Each row is one of 6 crystals that contain vanadium. The Poisson's ratio, Debye temperature and shear modulus come from calculations with MACE-MPA-0. The program was MACE 0.3.16.

| crystal | Poisson's ratio | elastic Debye temperature (K) | shear modulus (GPa) |
|---|---|---|---|
| NbV4N5 (R-3m) | 0.3391 | 612.92 | 98.5 |
| VCo2NiSi2 (P2_1/m) | 0.3342 | 483.24 | 72.8 |
| VCoN2 (R-3m) | 0.4043 | 400.44 | 40.0 |
| Hf2Ti2VN5 (C2/m) | 0.2720 | 567.95 | 128.1 |
| TaNb2VC2N2 (Pm) | 0.3445 | 528.45 | 110.2 |
| V4Pd5 (I4/mmm) | 0.3318 | 346.09 | 59.8 |

- The shear modulus ranges from 40.0 GPa for VCoN2 to 128.1 GPa for Hf2Ti2VN5.
- Crystals with a higher shear modulus tend to have a higher Debye temperature as well. The rule is not strict.
- Compare Hf2Ti2VN5 and NbV4N5. Hf2Ti2VN5 has the higher shear modulus, 128.1 GPa against 98.5 GPa. But its Debye temperature, 567.95 K, is lower than the 612.92 K of NbV4N5.